Table of density and mean nearest-neighbour distance: crystals that contain molybdenum

We ran SCAN+rVV10 calculations in VASP for 15 crystals that contain molybdenum, and the table shows the resulting density and mean nearest-neighbour distance. Mean atomic masses are taken from the formulas and are not part of the calculated output.

```json
[
  {"crystal": "MoO2 (P4_2/mnm)", "density (g/cm³)": 6.2, "mean nearest-neighbour distance (Å)": 1.994, "mean atomic mass (u)": 42.65},
  {"crystal": "MoB (I4_1/amd)", "density (g/cm³)": 8.7, "mean nearest-neighbour distance (Å)": 2.083, "mean atomic mass (u)": 53.38},
  {"crystal": "Mo4C3 (Cmmm)", "density (g/cm³)": 9.0, "mean nearest-neighbour distance (Å)": 2.141, "mean atomic mass (u)": 59.98},
  {"crystal": "MoC (P6_3/mmc)", "density (g/cm³)": 8.7, "mean nearest-neighbour distance (Å)": 2.189, "mean atomic mass (u)": 53.98},
  {"crystal": "Zr2Mo2C3N (R-3m)", "density (g/cm³)": 7.7, "mean nearest-neighbour distance (Å)": 2.222, "mean atomic mass (u)": 53.05},
  {"crystal": "MoP (WC type)", "density (g/cm³)": 7.4, "mean nearest-neighbour distance (Å)": 2.445, "mean atomic mass (u)": 63.46},
  {"crystal": "Mo6As5P (P-62m)", "density (g/cm³)": 8.8, "mean nearest-neighbour distance (Å)": 2.494, "mean atomic mass (u)": 81.77},
  {"crystal": "MoAs (WC type)", "density (g/cm³)": 9.0, "mean nearest-neighbour distance (Å)": 2.532, "mean atomic mass (u)": 85.44},
  {"crystal": "WMoSi4 (P4/mmm)", "density (g/cm³)": 8.2, "mean nearest-neighbour distance (Å)": 2.585, "mean atomic mass (u)": 65.36},
  {"crystal": "NbMoSi4 (P4/mmm)", "density (g/cm³)": 6.0, "mean nearest-neighbour distance (Å)": 2.629, "mean atomic mass (u)": 50.20},
  {"crystal": "TiMo (Cmmm)", "density (g/cm³)": 7.6, "mean nearest-neighbour distance (Å)": 2.654, "mean atomic mass (u)": 71.91},
  {"crystal": "WMo (Cmmm)", "density (g/cm³)": 14.9, "mean nearest-neighbour distance (Å)": 2.723, "mean atomic mass (u)": 139.90},
  {"crystal": "TaMo (Cmmm)", "density (g/cm³)": 14.0, "mean nearest-neighbour distance (Å)": 2.733, "mean atomic mass (u)": 138.45},
  {"crystal": "TaW5Mo2 (I4/mmm)", "density (g/cm³)": 17.0, "mean nearest-neighbour distance (Å)": 2.736, "mean atomic mass (u)": 161.51},
  {"crystal": "NbMo (Cmmm)", "density (g/cm³)": 9.5, "mean nearest-neighbour distance (Å)": 2.764, "mean atomic mass (u)": 94.43}
]
```

Looking at mean atomic mass and mean nearest-neighbour distance side by side, most crystals with a higher mean atomic mass also show a larger mean nearest-neighbour distance. One exception is Mo4C3. Its mean atomic mass is higher than that of NbMoSi4 (59.98 u against 50.20 u), yet its mean nearest-neighbour distance is smaller (2.141 Å against 2.629 Å). The largest mean nearest-neighbour distance in this set belongs to NbMo (2.764 Å). The smallest belongs to MoO2 (1.994 Å).